The 13 films with (010) faces below are listed with their electron affinity, minimum direct gap and ionisation energy, computed by PBEsol in VASP. Crystal structures were relaxed beforehand with PBE.

| crystal | crystal structure | film | electron affinity (eV) | minimum direct gap (eV) | ionisation energy (eV) |
|---|---|---|---|---|---|
| ZrHfO4(010) | Pmmn | 5.4 Å | 2.33 | 2.60 | 4.93 |
| YSc2AlN4(010) | C2/m | 8.0 Å | 2.51 | 0.95 | 3.43 |
| TeO2(010) | P2_12_12_1 | 10.2 Å | 3.01 | 2.89 | 5.84 |
| Sn2Pb3S5(010) | C2/m | 4.2 Å | 3.29 | 1.65 | 4.85 |
| Si3GeSn2(010) | Cm | 8.2 Å, H-capped | 3.68 | 0.84 | 4.53 |
| Ga3AlAs4(010) | Cm | 4.1 Å | 3.78 | 1.83 | 5.61 |
| HfO2(010) | Pca2_1 | 5.0 Å | 3.79 | 3.55 | 7.24 |
| BeCd2Se2S(010) | Imm2 | 6.1 Å | 3.91 | 1.32 | 5.23 |
| Ge2TeS(010) | Cm | 6.0 Å | 4.27 | 0.99 | 5.06 |
| ZnWO4(010) | P2/c | 17.5 Å | 4.43 | 2.82 | 7.22 |
| SiO2(010) | Pna2_1 | 10.7 Å | 4.52 | 3.62 | 8.11 |
| AlGaInAs3(010) | Imm2 | 6.2 Å | 4.77 | 0.81 | 5.05 |
| HfSnO4(010) | Cmmm | 10.3 Å | 5.82 | 1.26 | 7.01 |

The ionisation energy is highest for SiO2(010) and lowest for YSc2AlN4(010), at 8.11 eV and 3.43 eV respectively. The table shows a broad positive relation between minimum direct gap and ionisation energy: a larger minimum direct gap usually accompanies a higher ionisation energy. A deviation: ZrHfO4(010) has minimum direct gap 2.60 eV and ionisation energy 4.93 eV, while HfSnO4(010) has minimum direct gap 1.26 eV and ionisation energy 7.01 eV. Although the minimum direct gap of ZrHfO4(010) is larger, its ionisation energy is lower. Within the table, the 6 crystals that contain oxygen show a mean ionisation energy of 6.72 eV, compared with 4.82 eV for those that do not.